**Worked example: surface energy and minimum direct gap of films with (100) faces that contain sulfur**

The table holds calculated surface energy and minimum direct gap for 8 films with (100) faces that contain sulfur. The method was LDA, and the program was Quantum ESPRESSO.

| crystal | crystal structure | film | surface energy (J/m²) | minimum direct gap (eV) |
|---|---|---|---|---|
| LiAgS(100) | Cmcm | 4.5 Å | 0.4 | 2.36 |
| Cd2SeS(100) | Pmn2_1 | 8.3 Å | 0.4 | 1.61 |
| Zn5TeS4(100) | I-4m2 | 7.7 Å | 0.5 | 1.37 |
| Pb5SeS4(100) | I4/mmm | 8.3 Å | 0.4 | 1.13 |
| Zr2TeSO2(100) | P2_1 | 5.8 Å | 1.0 | 0.93 |
| BeGaAgS3(100) | P-1 | 14.6 Å | 1.0 | 0.92 |
| IrSbS(100) | Pmn2_1 | 3.8 Å | 1.1 | 0.52 |
| Sc2SeS2(100) | I-4m2 | 7.6 Å | 0.6 | 0.45 |

The minimum direct gap ranges from 0.45 eV for Sc2SeS2(100) to 2.36 eV for LiAgS(100). There is a trend. A higher surface energy tends to go with a smaller minimum direct gap. Compare Zr2TeSO2(100) and Sc2SeS2(100). The surface energy is higher for Zr2TeSO2(100), 1.0 J/m² against 0.6 J/m². Still, the minimum direct gap of Zr2TeSO2(100) is larger, 0.93 eV against 0.45 eV.